Here we compare 6 hafnium-doped crystals by their substitution energy and gap between filled and empty levels. The values are not measured but calculated, with PBE+D3(BJ) in GPAW.

| crystal | crystal structure | defect | substitution energy (eV) | gap between filled and empty levels (eV) |
|---|---|---|---|---|
| MoSnS4 | P-6m2 | Hf-doped, −2% biaxial strain in the (0001) plane, cell of 24 atoms | −3.70 | 0.028 |
| BiSBr | Pnma | Hf-doped, cell of 24 atoms | −1.62 | 0.000 |
| SnS2 | CdI2 type | Hf-doped, cell of 27 atoms | −2.82 | 0.944 |
| ZrSn2Se2S4 | P3m1 | Hf-doped, cell of 36 atoms | 0.02 | 0.502 |
| Sn3Se4S2 | P3m1 | Hf-doped, cell of 36 atoms | −2.38 | 0.343 |
| ZrSnSe3S | Cm | Hf-doped, cell of 36 atoms | 0.01 | 0.390 |

The gap between filled and empty levels ranges from 0.000 eV for Hf-doped BiSBr to 0.944 eV for Hf-doped SnS2. There is no obvious connection here between substitution energy and gap between filled and empty levels.